Computed minimum direct gaps for crystals that contain phosphorus

The table below collects the minimum direct gaps for 11 crystals that contain phosphorus, computed with HSE06@PBE in GPAW 26.7.0. One thing to keep in mind is that the structures were relaxed beforehand with a different method, PBEsol. One column doesn't come from the calculations at all. The mean atomic mass follows directly from each formula.

| crystal | structure | minimum direct gap (eV) | mean atomic mass (u) |
|---|---|---|---|
| BaSrPI | R3m | 2.2 | 95.71 |
| Al2BAsP2 | I-4m2 | 1.6 | 33.61 |
| CaLiP | P-62m | 2.3 | 26.00 |
| B5P4N | Cm | 2.0 | 19.20 |
| Al2BAs2P | P3m1 | 1.4 | 40.93 |
| Al2B2PN3 | Pm | 2.6 | 18.57 |
| CdP2 | I4_122 | 2.2 | 58.12 |
| Y2AsPS8 | I-4m2 | 1.5 | 45.02 |
| CdP4 | P2_1/c | 1.0 | 47.26 |
| AlGa2AsP2 | I-4m2 | 2.2 | 50.55 |
| Al2GaInAs3P | Pm | 1.8 | 61.78 |

Nothing in the table has a minimum direct gap above that of Al2B2PN3, 2.6 eV, or below that of CdP4, 1.0 eV. Sorting these crystals by mean atomic mass tells us nothing clear about their minimum direct gap.